With the unnamed code, the shear modulus, transverse speed of sound and Poisson's ratio were computed at the PBEsol level for 15 crystals that contain titanium, which are collected in the following table. No calculation is required for the mean atomic mass, which is fixed by the formula.

```
crystal      structure  mean atomic mass (u)  shear modulus (GPa)  transverse speed of sound (km/s)  Poisson's ratio
TiTaC2          P4/mmm                    63               231.12                              4.80           0.2009
TiV2C2            R-3m                    35               141.29                              5.03           0.2531
Ti2SiC          Pmc2_1                    34               136.59                              5.30           0.2254
TiNbCo6          P-6m2                    62               123.13                              3.68           0.2887
Ti2TaWN2          P4mm                    81               112.18                              3.16           0.2968
SrMgTi2O6        Fm-3m                    30               106.85                              4.91           0.2631
ZrTiSi2Ge2        F222                    57               100.40                              4.11           0.2005
TiCoN2            P3m1                    34                99.74                              4.12           0.3322
Ti4Co4Sb3As      P-43m                    72                85.12                              3.35           0.2756
TiIr2WO8          Immm                    62                80.07                              2.89           0.3672
TiAlCoRh          P4mm                    59                73.52                              3.11           0.3378
TiMo2        CdI2 type                    80                72.50                              2.89           0.3489
ZrTi3Re8          P3m1                   144                72.39                              2.22           0.3789
TiAlCu2         P4/mmm                    50                65.96                              3.24           0.2934
TiAl2Pt        Heusler                    74                58.82                              2.65           0.3293
```

Among the listed crystals, the transverse speed of sound of Ti2SiC is highest and that of ZrTi3Re8 is lowest, with 5.30 km/s and 2.22 km/s respectively. In general, a higher Poisson's ratio goes with a lower transverse speed of sound in this table, although the relation does not hold for every pair.

Against this tendency, the transverse speed of sound of TiV2C2 (5.03 km/s) is higher than that of ZrTiSi2Ge2 (4.11 km/s), even though the Poisson's ratio of TiV2C2 (0.2531) is higher than that of ZrTiSi2Ge2 (0.2005). Another exception is given by TiCoN2 and Ti4Co4Sb3As. Although the Poisson's ratio of TiCoN2 is higher than that of Ti4Co4Sb3As (0.3322 against 0.2756), the transverse speed of sound of TiCoN2 is higher (4.12 km/s against 3.35 km/s). Of the crystals listed, 3 contain carbon. Their mean transverse speed of sound is 5.04 km/s, against 3.36 km/s for the remaining entries.